For 11 crystals that contain beryllium, we calculated the band gap, bulk modulus, volume per atom and formation energy with PBE, using VASP. The results are collected in the following table.

```
crystal         structure  band gap (eV)  bulk modulus (GPa)  volume per atom (Å³)  formation energy (eV/atom)
BeCd2TeSe2           P3m1            0.9                47.6                27.363                      -0.528
La2Be3P4            P-6m2            0.0                66.5                22.315                      -0.684
Zn2Be2TeSe3          Pmm2            1.5                60.8                21.707                      -0.620
Be2HgS3            P6_3mc            1.1                71.6                17.984                      -0.602
CaBe2CS              P3m1            1.2                92.9                12.956                      -0.536
ScBe5              P6/mmm            0.0               109.2                10.399                      -0.192
ZrBe5              P6/mmm            0.0               126.8                10.395                      -0.243
ZnBe3O4              Amm2            3.5               167.3                 8.645                      -2.307
MgBe3O4              P3m1            4.6               171.5                 8.284                      -2.583
MgBe3O4                Cm            5.5               170.5                 8.276                      -2.602
Be2B         antifluorite            0.0               145.9                 7.956                       0.041
```

Be2B has the highest formation energy of all entries (0.041 eV/atom), while MgBe3O4 (Cm) has the lowest (-2.602 eV/atom). Crystals with a larger band gap mostly have a lower formation energy. CaBe2CS and La2Be3P4 go against this tendency. With a band gap of 1.2 eV, CaBe2CS is above La2Be3P4 (0.0 eV), while the formation energy of CaBe2CS, -0.536 eV/atom, is higher than that of La2Be3P4, -0.684 eV/atom. If you take only the 3 crystals that contain oxygen, the mean formation energy is -2.497 eV/atom, compared with -0.420 eV/atom for the rest.